Nitrogen vacancies compared by defect formation energy, density of states near the Fermi level and maximum shift of a host atom

The table lists the defect formation energy, density of states near the Fermi level and maximum shift of a host atom of 13 nitrogen vacancies, calculated with PBEsol in the unnamed code.

```
crystal     crystal structure                                                     defect  defect formation energy (eV)  DOS within 0.4 eV of the Fermi level (states/eV per atom)  max. shift of a host atom (Å)
ScN                 rock salt                                N vacancy, cell of 53 atoms                          −0.8                                                       0.12                           0.08
WMoN2                    Pmm2         N vacancy (next to 4 Mo and 2 W), cell of 31 atoms                           0.4                                                       0.47                           0.04
RuWN                   P4/nmm                                N vacancy, cell of 23 atoms                           0.7                                                       0.68                           0.09
TaW7N8                     Pm                  N vacancy (site 8 of 8), cell of 31 atoms                           0.7                                                       0.42                           0.07
Ti3Nb2CN4                  Cm                  N vacancy (site 3 of 4), cell of 29 atoms                           2.5                                                       0.40                           0.11
HfTi2CN2                 Imm2                  N vacancy (site 1 of 2), cell of 29 atoms                           2.8                                                       0.34                           0.10
HfTaNb4N6                Amm2        N vacancy (next to 5 Nb and 1 Ta), cell of 23 atoms                           2.9                                                       0.34                           0.05
ZrTi4N5                  C2/m                 N vacancy (next to 6 Ti), cell of 29 atoms                           2.9                                                       0.42                           0.11
Zr2HfTiN4                P2/m  N vacancy (next to 1 Hf, 2 Ti and 3 Zr), cell of 31 atoms                           3.0                                                       0.36                           0.12
HfTaN2                   Amm2                  N vacancy (site 1 of 2), cell of 35 atoms                           3.1                                                       0.33                           0.05
ZrHf3Nb4N8              P-6m2        N vacancy (next to 3 Hf and 3 Nb), cell of 31 atoms                           3.1                                                       0.38                           0.05
Hf4TiC2N3                 R3m                  N vacancy (site 1 of 3), cell of 29 atoms                           3.3                                                       0.25                           0.08
Ta3CN2                    R32                                N vacancy, cell of 23 atoms                           4.1                                                       0.41                           0.03
```

Knowing the maximum shift of a host atom of a crystal in this table tells us little about its defect formation energy. Of all entries, the N vacancy in Zr2HfTiN4 has the largest maximum shift of a host atom, at 0.12 Å, and the N vacancy in Ta3CN2 the smallest maximum shift of a host atom, at 0.03 Å. The mean maximum shift of a host atom is 0.10 Å among the 5 crystals that contain titanium, compared with 0.06 Å among the others.